### Table of calculated energy above the bulk, density of states near the Fermi level and mean nearest-neighbour distance for sheets that contain platinum

Calculations with PBE+D3(BJ), carried out in VASP, provided the energy above the bulk, density of states near the Fermi level and mean nearest-neighbour distance of the 6 sheets that contain platinum given in the table.

\begin{tabular}{lrrrr}
\hline
crystal & form & energy above the bulk (J/m²) & DOS within 0.2 eV of the Fermi level (states/eV per atom) & mean nearest-neighbour distance (Å) \\
\hline
PtTe & 3 layers & 1.0 & 0.48 & 2.607 \\
TaPtAs2Br2 & 2 layers & 0.5 & 0.50 & 2.590 \\
PtTeS & 3 layers & 1.0 & 0.60 & 2.553 \\
Pt4TeSe7 & 2 layers & 0.8 & 0.22 & 2.536 \\
PtSe2 & 5 layers & 0.7 & 0.20 & 2.523 \\
Pt2TeS & 4 layers & 1.0 & 0.52 & 2.467 \\
\hline
\end{tabular}

With 2.607 Å, PtTe has the largest mean nearest-neighbour distance of all crystals in the table, whereas the mean nearest-neighbour distance of Pt2TeS is smallest, at 2.467 Å. Within this set, the mean nearest-neighbour distances and densities of states near the Fermi level show no evident correlation.